The table lists the substitution energy and maximum gap near the Fermi level of 7 zinc-doped crystals, calculated with PBE in ABINIT.

```
crystal  crystal structure                                                                 defect  substitution energy (eV)  max. gap near the Fermi level (eV)
BN                wurtzite                                             Zn-doped, cell of 48 atoms                       6.9                                5.06
Al3InN4               P3m1                                             Zn-doped, cell of 32 atoms                       0.2                                1.67
GaAlP2                 R3m                                             Zn-doped, cell of 28 atoms                       1.5                                1.57
GaP            zinc blende                                             Zn-doped, cell of 32 atoms                       0.8                                1.52
LiAgF2               I-42d                                             Zn-doped, cell of 32 atoms                       2.3                                1.26
Al4C3                 C2/m  Zn-doped, +1.2% biaxial strain in the (11-20) plane, cell of 28 atoms                       2.6                                0.97
GaBP2                  R3m     Zn-doped, +1% biaxial strain in the (0001) plane, cell of 28 atoms                       0.5                                0.63
```

The extremes of maximum gap near the Fermi level are 5.06 eV for Zn-doped BN and 0.63 eV for Zn-doped GaBP2. For these crystals, the substitution energy is not a useful indicator of the maximum gap near the Fermi level. The defects are neutral. Their energies are for atoms exchanged with the pure elements.